So far, 7 point defects in crystals that contain sulfur have been calculated with r2SCAN+D3(BJ) in VASP, and their defect formation energy, outward shift of the neighbours, maximum gap near the Fermi level and maximum shift of a host atom are listed in the table.

<table>
<tr><th>crystal</th><th>crystal structure</th><th>defect</th><th>defect formation energy (eV)</th><th>mean outward shift of neighbours (Å)</th><th>max. gap near the Fermi level (eV)</th><th>max. shift of a host atom (Å)</th></tr>
<tr><td>Hf3TiS8</td><td>P2/m</td><td>S vacancy (site 1 of 3), cell of 23 atoms</td><td>3.466</td><td>0.344</td><td>1.27</td><td>0.36</td></tr>
<tr><td>Hf2Se3S</td><td>P3m1</td><td>Hf vacancy (next to 3 S and 3 Se), cell of 23 atoms</td><td>7.120</td><td>0.227</td><td>0.87</td><td>1.17</td></tr>
<tr><td>ZnIn2S4</td><td>R3m</td><td>In-on-Zn antisite, cell of 28 atoms</td><td>0.209</td><td>0.103</td><td>1.26</td><td>0.14</td></tr>
<tr><td>W2SeS3</td><td>P-3m1</td><td>Se-on-S antisite (site 2 of 3), cell of 36 atoms</td><td>0.538</td><td>0.038</td><td>0.95</td><td>0.04</td></tr>
<tr><td>Mo4Se3S5</td><td>Cm</td><td>Se-on-S antisite (site 4 of 5), cell of 24 atoms</td><td>0.439</td><td>0.023</td><td>0.94</td><td>0.03</td></tr>
<tr><td>Sn2SeS3</td><td>Cm</td><td>Se vacancy (site 2 of 2), cell of 23 atoms</td><td>1.762</td><td>0.008</td><td>0.79</td><td>0.67</td></tr>
<tr><td>Mo4Te2Se3S3</td><td>Pm</td><td>Te vacancy (site 1 of 2), cell of 23 atoms</td><td>2.047</td><td>-0.073</td><td>0.29</td><td>0.10</td></tr>
</table>

At 1.27 eV, the maximum gap near the Fermi level of the S vacancy in Hf3TiS8 is the largest in the set, while the Te vacancy in Mo4Te2Se3S3 comes lowest with 0.29 eV. As a rule, a larger outward shift of the neighbours goes along with a larger maximum gap near the Fermi level in this table. For the Hf vacancy in Hf2Se3S and the Se-on-S antisite in W2SeS3, things go the other way: the Hf vacancy in Hf2Se3S leads in outward shift of the neighbours with 0.227 Å against 0.038 Å, but its maximum gap near the Fermi level is smaller, at 0.87 eV compared with 0.95 eV.